### Band gap and lattice parameter a of crystals of space group P3m1: calculated values

The band gap and lattice parameter a of 9 crystals of space group P3m1 have been calculated with PBE+D3, using GPAW. The results are collected in the following table.

```
crystal	band gap (eV)	a (Å)
InBSbAs	0.00	3.96
MgZnSbI	0.00	4.68
Zn2HgTe2Se	0.00	4.30
AlInSbAs	0.00	4.34
GaIn3TeSe3	0.16	4.07
Ga3InTe4	0.24	4.18
Ga2AsP	0.78	3.96
MgZn3Se2S2	1.58	3.94
SrCeO3	1.89	3.85
```

The lattice parameter a is nearly the same for Ga2AsP (3.96 Å) and MgZn3Se2S2 (3.94 Å), but the band gap differs clearly: 0.78 eV against 1.58 eV. A tendency is seen for the band gap to fall as the lattice parameter a rises: a larger lattice parameter a mostly goes with a smaller band gap. An exception is found in Ga3InTe4 and InBSbAs: the lattice parameter a of Ga3InTe4 is larger (4.18 Å against 3.96 Å), yet its band gap is larger (0.24 eV against 0.00 eV). It is not shown by calculations of this kind whether all of these crystals can be made, and some of them exist only on paper.